# Point defects in crystals that contain magnesium: maximum atomic spin moment and gap between filled and empty levels

Each of the 6 point defects in crystals that contain magnesium below appears with its maximum atomic spin moment and gap between filled and empty levels, computed with revPBE in SIESTA 5.4.2. With LDA, the crystal structures had been relaxed prior to the calculations reported here.

| crystal | crystal structure | defect | max. spin moment of an atom (μB) | gap between filled and empty levels (eV) |
|---|---|---|---|---|
| Mg2TiGeO6 | R3 | Bi-doped, cell of 40 atoms | 0.19 | 0.26 |
| MgTiBi2O6 | R3 | Ti-on-Bi antisite (site 2 of 2), cell of 30 atoms | 0.37 | 0.22 |
| MgZnO2 | R-3m | Ag-doped, cell of 28 atoms | 0.40 | 0.00 |
| Mg2SiSnN4 | I-4 | Mg vacancy (site 1 of 2), cell of 31 atoms | 0.48 | 0.51 |
| Mg4Se3S | R3m | Mg vacancy (site 2 of 4), cell of 31 atoms | 0.54 | 0.32 |
| MgSiO3 | C2/m | N-doped, cell of 30 atoms | 0.67 | 0.71 |

- The gap between filled and empty levels ranges from 0.00 eV for Ag-doped MgZnO2 to 0.71 eV for N-doped MgSiO3.
- Crystals with a larger gap between filled and empty levels mostly have a larger maximum atomic spin moment as well.
- One case against the tendency: Bi-doped Mg2TiGeO6, with a larger gap between filled and empty levels than Ag-doped MgZnO2 (0.26 eV against 0.00 eV), has a maximum atomic spin moment of 0.19 μB, which is smaller than the 0.40 μB of Ag-doped MgZnO2.